## Density, Poisson's ratio and transverse speed of sound of crystals that contain aluminium

Here we give calculated density, Poisson's ratio and transverse speed of sound for 14 crystals that contain aluminium. All values come from MACE-MPA-0 runs in MACE.

```
crystal               density (g/cm³)  Poisson's ratio  transverse speed of sound (km/s)
MgAl7 (P-6m2)                     2.6             0.39                             2.549
Al2GaBAs4 (Pmm2)                  4.3             0.30                             2.830
Al3In (Cu3Au type)                4.3             0.37                             1.859
BaZrAl2O6 (P2_1/c)                4.4             0.27                             3.750
TiCrAlC (P3m1)                    4.6             0.23                             4.846
Al2GaInSb4 (Pmm2)                 4.8             0.29                             2.186
Al2Ru (antifluorite)              5.1             0.38                             2.501
Al2Cd3SnO8 (Cm)                   5.9             0.37                             2.616
AlMoN2 (Pmma)                     6.5             0.30                             4.704
Al8NiRhIr2 (C222)                 6.6             0.17                             3.010
AlCd2Ni (Pm)                      7.1             0.33                             1.725
AlFe6SnC2 (Fm-3m)                 7.6             0.27                             3.807
TiAl3Ir2 (P-3m1)                  9.5             0.32                             2.516
Al2CoPt (Heusler)                 9.7             0.39                             2.082
```

Broadly, a higher Poisson's ratio goes with a lower transverse speed of sound in this set. MgAl7 runs against this trend: its Poisson's ratio is higher than that of AlCd2Ni (0.39 against 0.33), yet its transverse speed of sound, at 2.549 km/s, is higher than the 1.725 km/s of AlCd2Ni.